### Crystals of space group R3: degree of spin polarisation near the Fermi level, volume per atom, density of states near the Fermi level and maximum atomic spin moment

The table lists degree of spin polarisation near the Fermi level, volume per atom, density of states near the Fermi level and maximum atomic spin moment for 7 crystals of space group R3, calculated with PBEsol in VASP.

| crystal | degree of spin polarisation (%) | volume per atom (Å³) | DOS within 0.2 eV of the Fermi level (states/eV per atom) | max. spin moment of an atom (μB) |
|---|---|---|---|---|
| Mn3InO6 | 90.8 | 10.59 | 0.324 | 3.8 |
| Cu2SiPbO6 | 97.1 | 10.32 | 0.509 | 0.6 |
| MnRu3Ge4 | 3.8 | 13.85 | 0.718 | 2.4 |
| LaFeRu2O6 | 68.6 | 11.30 | 0.529 | 3.6 |
| TiFe3O6 | 88.6 | 9.66 | 0.560 | 3.7 |
| Ti2FeNiO6 | 100.0 | 9.99 | 0.668 | 3.6 |
| BaNbFe2O6 | 21.5 | 12.06 | 0.738 | 3.5 |

The volume per atom is largest for MnRu3Ge4, at 13.85 Å³, and smallest for TiFe3O6, at 9.66 Å³. A larger volume per atom tends to go with a lower degree of spin polarisation near the Fermi level. Against this tendency, the volume per atom of Cu2SiPbO6 exceeds that of TiFe3O6 (10.32 Å³ against 9.66 Å³), while its degree of spin polarisation near the Fermi level is higher: 97.1 % against 88.6 %.